Computed minimum direct gap and mean nearest-neighbour distance of films with (010) faces

Below are 13 films with (010) faces. Their minimum direct gap and mean nearest-neighbour distance come from calculations with PBEsol, run in GPAW.

```json
[
  {"crystal": "In3Sb2As(010)", "crystal structure": "Imm2", "film": "13.5 Å", "minimum direct gap (eV)": 0.329, "mean nearest-neighbour distance (Å)": 2.6935},
  {"crystal": "PbTe(010)", "crystal structure": "–", "film": "8 Å, Te at the surface", "minimum direct gap (eV)": 0.504, "mean nearest-neighbour distance (Å)": 3.0570},
  {"crystal": "RbHfAgTe3(010)", "crystal structure": "P2_1/m", "film": "12.5 Å", "minimum direct gap (eV)": 0.960, "mean nearest-neighbour distance (Å)": 2.8729},
  {"crystal": "Al4GaSb5(010)", "crystal structure": "Imm2", "film": "10.9 Å", "minimum direct gap (eV)": 1.105, "mean nearest-neighbour distance (Å)": 2.6492},
  {"crystal": "InAlN2(010)", "crystal structure": "Pmc2_1", "film": "17.3 Å", "minimum direct gap (eV)": 1.174, "mean nearest-neighbour distance (Å)": 1.9487},
  {"crystal": "GaAlAs2(010)", "crystal structure": "Pmc2_1", "film": "6.9 Å", "minimum direct gap (eV)": 1.365, "mean nearest-neighbour distance (Å)": 2.4190},
  {"crystal": "AlGaS3(010)", "crystal structure": "Cm", "film": "3.6 Å", "minimum direct gap (eV)": 1.386, "mean nearest-neighbour distance (Å)": 2.2256},
  {"crystal": "Ga4SbAs3(010)", "crystal structure": "Cm", "film": "4.1 Å", "minimum direct gap (eV)": 1.596, "mean nearest-neighbour distance (Å)": 2.4354},
  {"crystal": "ZnCdSe2(010)", "crystal structure": "Cm", "film": "8.3 Å", "minimum direct gap (eV)": 1.728, "mean nearest-neighbour distance (Å)": 2.4486},
  {"crystal": "ZnCd3Te4(010)", "crystal structure": "Cm", "film": "6.8 Å", "minimum direct gap (eV)": 1.919, "mean nearest-neighbour distance (Å)": 2.6800},
  {"crystal": "Ga2S3(010)", "crystal structure": "Cc", "film": "6.4 Å", "minimum direct gap (eV)": 2.067, "mean nearest-neighbour distance (Å)": 2.2646},
  {"crystal": "Zn2BeSeS2(010)", "crystal structure": "Imm2", "film": "16.7 Å", "minimum direct gap (eV)": 2.578, "mean nearest-neighbour distance (Å)": 2.1862},
  {"crystal": "BaCSNCl(010)", "crystal structure": "P2_1/m", "film": "4.6 Å", "minimum direct gap (eV)": 4.138, "mean nearest-neighbour distance (Å)": 1.9407}
]
```

The largest mean nearest-neighbour distance in this set belongs to PbTe(010), and the smallest mean nearest-neighbour distance belongs to BaCSNCl(010). Their values are 3.0570 Å and 1.9407 Å. Sorting the rows by mean nearest-neighbour distance reveals a pattern. Crystals whose mean nearest-neighbour distance is larger tend to have a minimum direct gap that is smaller, though not in every case. The tendency does not hold everywhere. Take ZnCd3Te4(010) and InAlN2(010). The mean nearest-neighbour distance of ZnCd3Te4(010) is 2.6800 Å and that of InAlN2(010) is 1.9487 Å, so ZnCd3Te4(010) has the larger mean nearest-neighbour distance. Even so, the minimum direct gap of ZnCd3Te4(010) is larger than that of InAlN2(010), 1.919 eV compared with 1.174 eV. The mean nearest-neighbour distance alone does not fix the minimum direct gap. In3Sb2As(010) and ZnCd3Te4(010) have a similar mean nearest-neighbour distance, 2.6935 Å and 2.6800 Å, and still a clearly different minimum direct gap, 0.329 eV and 1.919 eV.